# Gap between filled and empty levels and outward shift of the neighbours of oxygen vacancies

The table below lists the gap between filled and empty levels and outward shift of the neighbours of 12 oxygen vacancies, all calculated with PBEsol in VASP 6.6.1.

| crystal | crystal structure | defect | gap between filled and empty levels (eV) | mean outward shift of neighbours (Å) |
|---|---|---|---|---|
| LaCuO2 | R-3m | O vacancy, cell of 31 atoms | 1.3 | -0.25 |
| Si2GeSnO8 | Cmm2 | O vacancy (next to 1 Ge, 1 O, 1 Si and 1 Sn), cell of 23 atoms | 2.4 | -0.20 |
| MgZn4CdO6 | Pmm2 | O vacancy (next to 1 Cd and 3 Zn), cell of 23 atoms | 1.0 | -0.17 |
| GaCuO2 | P6_3/mmc | O vacancy, cell of 31 atoms | 1.3 | -0.13 |
| AlGaCu2O4 | P-3m1 | O vacancy (next to 1 Cu and 3 Ga), cell of 31 atoms | 1.7 | -0.12 |
| Cd2MoSiO7 | Cm | O vacancy (site 5 of 5), cell of 32 atoms | 1.1 | -0.06 |
| Na2NbBiO6 | R3 | O vacancy (site 1 of 2), cell of 29 atoms | 0.9 | -0.05 |
| CoPt3O6 | Cmmm | O vacancy (4-fold site), cell of 29 atoms | 0.0 | -0.03 |
| Hf2TiSiO8 | Cmm2 | O vacancy (site 2 of 4), cell of 23 atoms | 0.1 | 0.06 |
| LaIO | P4/nmm | O vacancy, cell of 23 atoms | 0.8 | 0.07 |
| WO3 | P4/mmm | O vacancy (site 2 of 2), −0.5% biaxial strain in the (001) plane, cell of 31 atoms | 0.0 | 0.16 |
| MgMoH2O5 | P-1 | O vacancy (site 2 of 5), cell of 35 atoms | 1.2 | 0.18 |

On the whole, the gap between filled and empty levels is smaller where the outward shift of the neighbours is larger, although this is a tendency and not a strict rule. One exception: the O vacancy in MgMoH2O5 has a larger outward shift of the neighbours than the O vacancy in CoPt3O6 (0.18 Å against -0.03 Å), while its gap between filled and empty levels is larger (1.2 eV against 0.0 eV).